Calculated values of effective electron mass, band gap and density for 6 crystals of space group P2_1/c are collected in the table. The calculations used r2SCAN+D3(BJ)-ATM in the unnamed code.

| crystal | electron mass (mₑ) | band gap (eV) | density (g/cm³) |
|---|---|---|---|
| TaIrO4 | 0.84 | 0.6 | 11.84 |
| SrSnS2 | 0.38 | 1.5 | 4.30 |
| C5Br4 | 1.66 | 2.1 | 3.25 |
| ZnH10C10N2Cl4 | 4.40 | 2.5 | 1.83 |
| ZnH10C10N2F4 | 2.62 | 2.9 | 1.94 |
| SnH20Se2C8Cl4 | 1.73 | 3.1 | 2.15 |

A tendency is clear: where the density is higher, the effective electron mass is mostly smaller. TaIrO4 runs against this: its density is higher than that of SrSnS2 (11.84 g/cm³ against 4.30 g/cm³), yet its effective electron mass, 0.84 mₑ, is larger than the 0.38 mₑ of SrSnS2. Of the crystals in the table, TaIrO4 has the highest density, 11.84 g/cm³, and ZnH10C10N2Cl4 the lowest density, 1.83 g/cm³.